Here are Fermi velocity and volume per atom of 14 crystals of space group F-43m that contain palladium. Every number comes from a PBE calculation in CP2K 2026.2.

```
crystal   mean Fermi velocity (×10⁵ m/s)  volume per atom (Å³)
TiAgPdSi                           2.502                  15.6
TiGaAgPd                           3.027                  16.1
AgPd2Sn                            8.603                  17.6
TiAlAgPd                           2.377                  16.0
InAuPdBi                           5.097                  22.2
Li2GaPd                            8.455                  14.3
TiInAgPd                           3.001                  17.6
ZnNiAuPd                           4.626                  14.5
InAuPdSb                           4.953                  21.1
LiMgPdSb                           5.790                  17.9
LiMgPdSn                           9.534                  17.6
LiMgCdPd                           9.416                  17.4
CuPdPtSn                           8.174                  16.3
Li2AlPd                            8.399                  14.3
```

In the series TiAlAgPd 16.0 Å³, TiGaAgPd 16.1 Å³, TiInAgPd 17.6 Å³, only one element changes, down a group, and volume per atom increases each time. I see no consistent connection between volume per atom and Fermi velocity in these data. 3 of the crystals contain indium. Their mean volume per atom is 20.3 Å³, compared with 16.1 Å³ for the rest. With volume per atom at 16.0 Å³ and 16.3 Å³, TiAlAgPd and CuPdPtSn are almost equal there, yet their Fermi velocity differs: 2.377 ×10⁵ m/s against 8.174 ×10⁵ m/s.

The densities here are from PBE, which usually gives slightly too large volumes and therefore slightly too low densities.